## Minimum direct gaps for crystals that contain indium

We calculated the minimum direct gaps of 11 crystals that contain indium with PBE+D3, using CP2K, and the results are listed below. We did not relax the structures with the same method. They had already been relaxed with PBEsol. The mean atomic mass does not come out of the calculations but follows from the chemical formula.

```
crystal       structure  mean atomic mass (u)  minimum direct gap (eV)
AlIn2Sb3          I-4m2                   104                    0.255
Al2GaInSb4         Amm2                    91                    0.186
Al2GaInSb4           Cm                    91                    0.471
Al5In2Sb7         I-4m2                    87                    0.909
InP         zinc blende                    73                    0.650
AlIn3AsP3          Aem2                    67                    0.929
Ga2InP3            C222                    58                    1.179
AlGaIn2S6            R3                    52                    1.085
Ga2InN3            C222                    49                    0.741
GaInO3              R-3                    47                    1.938
Al2InN3            P3m1                    35                    1.223
```

On the whole, a higher mean atomic mass goes with a smaller minimum direct gap in this table. Expect some exceptions. Compare AlIn3AsP3 with Ga2InN3: AlIn3AsP3 has a higher mean atomic mass (67 u versus 49 u), and still its minimum direct gap of 0.929 eV is larger than the 0.741 eV of Ga2InN3.